The following 9 crystals that contain gold were calculated with WC. The program was Quantum ESPRESSO 7.5. The table shows their densities of states near the Fermi level. The geometries were not relaxed with the same method. They had been relaxed with PBEsol in advance. Unlike the other columns, the mean atomic mass requires no calculation. The formula determines it.

| crystal | DOS within 0.2 eV of the Fermi level (states/eV per atom) | mean atomic mass (u) |
|---|---|---|
| Ti6AuIr (Pm-3) | 1.22 | 84.5 |
| La2AuPdSi4 (Amm2) | 0.47 | 86.7 |
| MnAuP (P-62m) | 0.75 | 94.3 |
| Zn4Cu2AuPt (Pmmm) | 0.27 | 97.6 |
| CoAuSn8 (C222) | 0.39 | 120.6 |
| AgAuPdSn (Pm) | 0.39 | 132.5 |
| InAgAu2 (Pmm2) | 0.26 | 154.2 |
| InAu3 (Pmmn) | 0.31 | 176.4 |
| InAu4Bi (P-6m2) | 0.39 | 185.3 |

Among these crystals, the density of states near the Fermi level of Ti6AuIr is highest, namely 1.22 states/eV per atom. That of InAgAu2 is lowest, namely 0.26 states/eV per atom. On the whole, the mean atomic mass is lower where the density of states near the Fermi level is higher. This is a tendency, not a law. Compare InAu4Bi and Zn4Cu2AuPt. The density of states near the Fermi level of InAu4Bi is higher, at 0.39 states/eV per atom against 0.27 states/eV per atom. Yet its mean atomic mass is higher: 185.3 u against 97.6 u.